We consider 9 crystals that contain iron. Their Fermi velocity and maximum atomic spin moment, given in the table, are results of LAK calculations carried out in VASP. The crystal structures used here had previously been relaxed with PBE. The column of mean atomic masses is derived from the formulas and not from the calculations.

| crystal | structure | mean Fermi velocity (×10⁵ m/s) | max. spin moment of an atom (μB) | mean atomic mass (u) |
|---|---|---|---|---|
| FeNi2 | I4/mmm | 4.702 | 3.037 | 57.74 |
| FeNi3 | Cu3Au type | 4.222 | 3.284 | 57.98 |
| Fe3Co | P4/mmm | 5.199 | 2.859 | 56.62 |
| FeNi | R-3m | 3.729 | 2.957 | 57.27 |
| FeCo | Cmme | 4.424 | 2.827 | 57.39 |
| FeRu | R-3m | 3.262 | 3.130 | 78.46 |
| TaFeNiPt | P4mm | 3.718 | 3.312 | 122.64 |
| FeSi | P6_3/mmc | 4.357 | 2.408 | 41.97 |
| FeNiPtW | P4mm | 3.924 | 3.284 | 123.36 |

The maximum atomic spin moment ranges from 2.408 μB for FeSi to 3.312 μB for TaFeNiPt. A general tendency may be observed here: the larger the maximum atomic spin moment, the higher, as a rule, the mean atomic mass.

The tendency does not hold in every case. Compare FeNi3 and FeRu: the former has the larger maximum atomic spin moment (3.284 μB against 3.130 μB), but its mean atomic mass is lower (57.98 u against 78.46 u). With maximum atomic spin moments of 3.284 μB and 3.312 μB, FeNi3 and TaFeNiPt are almost alike in this respect, yet the mean atomic mass is 57.98 u for the one and 122.64 u for the other.